# Debye temperature and bulk modulus for a set of crystals that contain nitrogen

Below are Debye temperature and bulk modulus for 9 crystals that contain nitrogen, as obtained from calculations with PET-OMat-S+D3(BJ) in UPET. The column for mean atomic mass is computed from the formula alone.

| crystal | elastic Debye temperature (K) | bulk modulus (GPa) | mean atomic mass (u) |
|---|---|---|---|
| Si5CN8 (I-4) | 1128 | 273.55 | 18.9 |
| Sc6AlInN8 (C2/m) | 802 | 205.19 | 32.7 |
| YSc2AlN4 (P4/mmm) | 801 | 187.43 | 32.7 |
| ScAl2GaIn2N6 (Cm) | 526 | 155.71 | 40.2 |
| Sc2AlIn2N5 (Cm) | 648 | 196.47 | 41.7 |
| ScInN2 (Pmmn) | 594 | 180.95 | 46.9 |
| Y2ScInN4 (Cccm) | 590 | 166.11 | 49.2 |
| ScAlIn4N6 (Pm) | 544 | 178.04 | 51.3 |
| Hf5GeN8 (Pm) | 316 | 138.39 | 76.9 |

The Debye temperature ranges from 316 K for Hf5GeN8 to 1128 K for Si5CN8. The data show a tendency for Debye temperature to increase with bulk modulus: entries with a higher bulk modulus mostly have a higher Debye temperature. Compared with YSc2AlN4, Sc2AlIn2N5 has a higher bulk modulus (196.47 GPa against 187.43 GPa) but a lower Debye temperature (648 K against 801 K), contrary to the tendency.